## Table of density and volume per atom for crystals of space group P6_3/mmc

For this table I ran SevenNet with SevenNet-l3i5 on 16 crystals of space group P6_3/mmc and took their density and volume per atom from the output. I added the mean atomic mass for comparison, but it comes straight from the formula rather than from the calculations.

```
crystal  mean atomic mass (u)  density (g/cm³)  volume per atom (Å³)
TaFe2                   97.55           12.659                 12.80
Mn3Ir                   89.26           12.594                 11.77
InAg2                  110.19            9.185                 19.92
Ni3As                   62.75            9.011                 11.56
MnNiGe                  62.09            8.216                 12.55
Nb4InC3                 65.31            7.976                 13.60
TlCuO2                  74.98            7.817                 15.93
PbClF                   87.22            6.612                 21.90
InCuO2                  52.59            6.155                 14.19
GaCuO2                  41.32            6.045                 11.35
LaAgO2                  69.69            5.843                 19.81
BaAgP                   92.06            5.701                 26.81
Ti3GaN2                 40.22            5.615                 11.90
AlCuO2                  30.63            4.975                 10.22
Cs3CuS                  98.87            3.424                 47.95
NaLiO2                  15.48            2.373                 10.83
```

The volume per atom ranges from 10.22 Å³ for AlCuO2 up to 47.95 Å³ for Cs3CuS. As far as I can see, mean atomic mass and volume per atom tend to rise together here. Mn3Ir and InCuO2 don't fit the trend. Although Mn3Ir has the higher mean atomic mass (89.26 u versus 52.59 u), its volume per atom is smaller: 11.77 Å³ against 14.19 Å³. In AlCuO2 10.22 Å³, GaCuO2 11.35 Å³, InCuO2 14.19 Å³, TlCuO2 15.93 Å³, each step down the group gives a larger value of volume per atom. The volume per atom of TaFe2 is 12.80 Å³ and that of Cs3CuS is 47.95 Å³, even though their mean atomic masses are nearly equal (97.55 u and 98.87 u).